## Films that contain silicon: mean nearest-neighbour distance and surface energy

For 8 films that contain silicon, the table gives the mean nearest-neighbour distance and surface energy as calculated with PET-MAD-S 1.6 in UPET.

```
crystal         crystal structure    film  mean nearest-neighbour distance (Å)  surface energy (J/m²)
VSi2(11-20)                P6_222   5.3 Å                               2.4361                  2.394
ZrTiSi2(010)               P2_1/m   7.3 Å                               2.5030                  1.980
HfSi2(100)                   Fddd   3.8 Å                               2.4890                  1.870
WSiGe(010)                   Pmmn   8.1 Å                               2.5673                  1.652
RhSi(001)                  P2_1/c  10.2 Å                               2.3867                  1.603
PtSi(001)                    Pnma  14.8 Å                               2.4263                  1.593
Si2Ge2SnC(100)               Imm2   5.4 Å                               2.1636                  0.831
SiGe2C(11-20)                P3m1   3.5 Å                               2.0142                  0.488
```

The surface energy is highest for VSi2(11-20) and lowest for SiGe2C(11-20): 2.394 J/m² against 0.488 J/m². The mean nearest-neighbour distance and the surface energy mostly go up together in this table. WSiGe(010) and VSi2(11-20) break the tendency. The mean nearest-neighbour distance is larger for WSiGe(010) (2.5673 Å, against 2.4361 Å), while the surface energy is lower for WSiGe(010) (1.652 J/m², against 2.394 J/m²). The 3 crystals that contain germanium have a mean surface energy of 0.990 J/m², while the others average 1.888 J/m². With a mean nearest-neighbour distance of 2.4361 Å for VSi2(11-20) and 2.4263 Å for PtSi(001), the two are close. Their surface energy is not: 2.394 J/m² and 1.593 J/m².